**Formation energy, density and mean nearest-neighbour distance for a set of crystals of space group Fmm2**

Below are 9 crystals of space group Fmm2 with their formation energy, density and mean nearest-neighbour distance. I computed every value in the unnamed code at the PBEsol level.

| crystal | formation energy (eV/atom) | density (g/cm³) | mean nearest-neighbour distance (Å) |
|---|---|---|---|
| InAu12Sb3 | −0.01 | 15.9 | 2.9103 |
| Ta2V2CN3 | −1.02 | 11.1 | 2.1169 |
| Ta2V2C3N | −0.44 | 10.6 | 2.1385 |
| W3Si5Ge | −0.37 | 10.4 | 2.5925 |
| Nb4C3N | −0.51 | 7.9 | 2.2371 |
| AlCu2Sn3 | 0.01 | 7.5 | 2.7390 |
| Cs2Pt3Se2S2 | −0.74 | 7.2 | 2.6760 |
| Ga2In2TeSe3 | −0.41 | 5.9 | 2.6508 |
| Sc7AlN8 | −1.82 | 3.7 | 2.0640 |

Crystals with a higher formation energy mostly have a larger mean nearest-neighbour distance as well. Ta2V2C3N has a higher formation energy than Cs2Pt3Se2S2 (−0.44 eV/atom against −0.74 eV/atom), yet its mean nearest-neighbour distance is smaller (2.1385 Å against 2.6760 Å). I find the largest mean nearest-neighbour distance for InAu12Sb3 (2.9103 Å) and the smallest mean nearest-neighbour distance for Sc7AlN8 (2.0640 Å).